### Calculated maximum atomic spin moment and lattice parameter a of crystals of space group Fd-3m that contain oxygen

For each of the 13 crystals of space group Fd-3m that contain oxygen below, the maximum atomic spin moment and lattice parameter a were calculated with PBEsol, using VASP.

| crystal | max. spin moment of an atom (μB) | a (Å) |
|---|---|---|
| Y2Mo2O7 | 1.7 | 10.21 |
| MnO2 | 2.8 | 8.02 |
| Cu3O4 | 0.5 | 8.21 |
| Ta2Mn2O7 | 4.5 | 10.22 |
| Mn3O4 | 4.0 | 8.37 |
| V3O4 | 1.6 | 8.27 |
| CsRe2O6 | 0.7 | 10.27 |
| Mn2Re2O7 | 4.4 | 10.03 |
| RbFe2O6 | 2.1 | 9.60 |
| Zn2Re2O7 | 0.6 | 10.05 |
| Hg2Re2O7 | 0.4 | 10.37 |
| Ru3O4 | 0.4 | 8.54 |
| Gd2Mo2O7 | 6.8 | 10.29 |

Knowing the lattice parameter a of a crystal in this set gives little indication of its maximum atomic spin moment. Although the lattice parameter a is nearly equal for Y2Mo2O7 and Ta2Mn2O7 (10.21 Å against 10.22 Å), their maximum atomic spin moment differs markedly: 1.7 μB against 4.5 μB. Splitting the table, the 4 crystals that contain manganese give a mean maximum atomic spin moment of 3.9 μB, while the others give 1.6 μB.